The table below gathers 14 films that contain carbon and gives their ionisation energy, mean nearest-neighbour distance and electron affinity, all calculated with PBE in VASP.

| crystal | crystal structure | film | ionisation energy (eV) | mean nearest-neighbour distance (Å) | electron affinity (eV) |
|---|---|---|---|---|---|
| SnCO4(100) | I-4 | 9.7 Å | 8.27 | 1.505 | 6.3 |
| MgC2(001) | I4/mmm | 14.1 Å | 6.76 | 1.570 | 4.5 |
| Li2CO3(001) | C2/c | 5.8 Å | 5.95 | 1.492 | 1.0 |
| PbCO3(001) | Pnma | 12.8 Å | 5.90 | 1.550 | 2.6 |
| CsCSN(100) | – | 8 Å, S at the surface | 5.43 | 1.806 | 1.4 |
| CaCN2(11-20) | R-3m | 3.7 Å | 5.41 | 1.502 | 2.0 |
| SiC3(11-20) | R3m | 5.7 Å | 5.08 | 1.523 | 4.6 |
| Si2SnC3(100) | Imm2 | 8.1 Å | 4.97 | 1.893 | 4.8 |
| Li2CN2(100) | I4/mmm | 7.4 Å | 4.95 | 1.549 | 1.4 |
| Si4GeC(010) | Cm | 5.4 Å | 4.95 | 2.055 | 4.9 |
| TiSiC2(11-20) | P6_3mc | 4.9 Å | 4.35 | 1.881 | 4.2 |
| HfC(0001) | P6_3/mmc | 11.6 Å | 3.92 | 2.223 | 3.6 |
| HfTiC2(10-10) | R-3m | 3.7 Å | 3.83 | 2.099 | 3.4 |
| Ca4TeCI2(010) | C2/m | 6.2 Å | 3.05 | 2.647 | 2.9 |

At one end of the range stands Ca4TeCI2(010), whose mean nearest-neighbour distance of 2.647 Å is the largest here. At the other end is Li2CO3(001), with 1.492 Å. In most cases, the crystals with the higher ionisation energy turn out to be the ones with the smaller mean nearest-neighbour distance. Not every crystal follows suit. Although MgC2(001) exceeds CaCN2(11-20) in ionisation energy, with 6.76 eV against 5.41 eV, its mean nearest-neighbour distance of 1.570 Å is larger than that of CaCN2(11-20), which is 1.502 Å.